### Crystals of space group Pmm2 that contain germanium: lattice parameter a and bulk modulus

For 6 crystals of space group Pmm2 that contain germanium, the table reports the lattice parameter a and bulk modulus, computed at the GFN1-xTB level in tblite.

```
crystal    a (Å)  bulk modulus (GPa)
Ge5Sn7     4.373                64.1
SiGe       4.042                76.3
Si5Ge6Sn   4.073                74.9
Si3Ge3PbC  3.966                82.0
Si3GeSnC3  3.134               157.9
Si2GeSn    4.103                76.8
```

In general, a higher bulk modulus is accompanied by a smaller lattice parameter a, with some exceptions. Si2GeSn and SiGe run against the tendency: with a bulk modulus of 76.8 GPa against 76.3 GPa, Si2GeSn has the higher bulk modulus, whereas its lattice parameter a, 4.103 Å against 4.042 Å, is larger. The lattice parameter a ranges from 3.134 Å for Si3GeSnC3 to 4.373 Å for Ge5Sn7.